**Crystals that contain hafnium and their maximum zone-centre phonon frequency without LO shift, formation energy, density and mean nearest-neighbour distance**

The calculations cover 10 crystals that contain hafnium. They were run with SevenNet-l3i5 in SevenNet 0.13.0. The table collects the resulting maximum zone-centre phonon frequency without LO shift, formation energy, density and mean nearest-neighbour distance.

```
crystal      structure  max. phonon at Γ, no LO shift (cm⁻¹)  formation energy (eV/atom)  density (g/cm³)  mean nearest-neighbour distance (Å)
Ba3HfPb2O9        Amm2                                695.88                       −2.26            7.976                                2.300
HfTiGaCuO6          R3                                642.05                       −2.34            6.882                                1.954
Mg2HfTiO6        Fm-3m                                926.50                       −2.55            4.977                                2.112
HfTaC2          P4/mmm                                552.67                       −0.84           13.438                                2.273
HfZn2GeO6           R3                                708.65                       −2.07            7.306                                1.961
Hf2TiC2N         P-3m1                                631.49                       −1.29           10.542                                2.252
HfTiN           Pmn2_1                                476.36                       −1.30            9.555                                2.147
Hf2Sn2Pb3C3        R3m                                617.10                        0.95            9.634                                2.414
Mg2ZrHfO6       P4/mmm                                877.61                       −2.52            4.983                                2.213
Zr2Hf2TiS10       R-3m                                364.45                       −1.26            5.352                                2.535
```

The density and the formation energy tend to go together. A higher density mostly comes with a higher formation energy. Ba3HfPb2O9 and Zr2Hf2TiS10 do not fit the tendency. Ba3HfPb2O9 has a higher density (7.976 g/cm³, against 5.352 g/cm³ for Zr2Hf2TiS10). Its formation energy is lower all the same (−2.26 eV/atom, against −1.26 eV/atom). These results do not tell us which crystals can be made. Some of the crystals exist only on paper.